# The formation energy and volume per atom of crystals of space group P-6m2

Here I collect 11 crystals of space group P-6m2 and give their formation energy and volume per atom, each calculated with AM05 using VASP.

| crystal | formation energy (eV/atom) | volume per atom (Å³) |
|---|---|---|
| SrPbP | -0.425 | 28.60 |
| Ge2Sn | 0.059 | 26.99 |
| CaLiPb | -0.453 | 25.54 |
| SiGe2 | 0.033 | 22.01 |
| Ge2SnC | 0.491 | 19.30 |
| Sc3Mn3Sn2 | -0.069 | 18.10 |
| Ag3Au | -0.021 | 16.69 |
| Ni3CuBi2 | 0.261 | 15.59 |
| In2Ni3Cu | -0.030 | 13.69 |
| Cu3Au | 0.073 | 13.14 |
| TiCo6Si2Ge4 | -0.503 | 12.06 |

The volume per atom ranges from 12.06 Å³ for TiCo6Si2Ge4 to 28.60 Å³ for SrPbP. There is no clear tendency linking the formation energies and the volumes per atom of these crystals. Averaged over the 3 crystals that contain copper, the volume per atom is 14.14 Å³, compared with 21.16 Å³ for the remaining crystals.